**Band gaps in a set of crystals that contain germanium**

Listed here are 9 crystals that contain germanium together with their band gaps. The values come from PBE calculations run in GPAW. The crystal structures had been relaxed with PBEsol before these calculations. Unlike the other columns, the mean atomic mass is taken from the formula, not calculated.

| crystal | structure | band gap (eV) | mean atomic mass (u) |
|---|---|---|---|
| Si3GeO8 | P3 | 4.74 | 23.7 |
| Y2HfGeO7 | Cm | 4.43 | 49.2 |
| ZrHfGe2O8 | P-4m2 | 3.07 | 45.2 |
| Zn2SiGeN4 | P2_1 | 2.74 | 35.9 |
| Si3GeAs4O2 | P1 | 0.77 | 48.9 |
| GeTeO4 | Cmmm | 0.48 | 44.0 |
| Si3Ge5 | Pm | 0.24 | 55.9 |
| Hf4Co7Ge6 | Im-3m | 0.00 | 91.9 |
| Ge3C | P3m1 | 0.00 | 57.5 |

On the whole, the band gap and the mean atomic mass move in opposite directions: a larger band gap mostly goes with a lower mean atomic mass. The trend does not hold for Y2HfGeO7 and GeTeO4. Although Y2HfGeO7 has a larger band gap (4.43 eV versus 0.48 eV), its mean atomic mass is higher, at 49.2 u compared with 44.0 u. The mean band gap is 2.70 eV among the 5 crystals that contain oxygen and 0.75 eV among those that do not.

Not all of these crystals have necessarily been made. Calculations like these cannot tell, and some exist only on paper.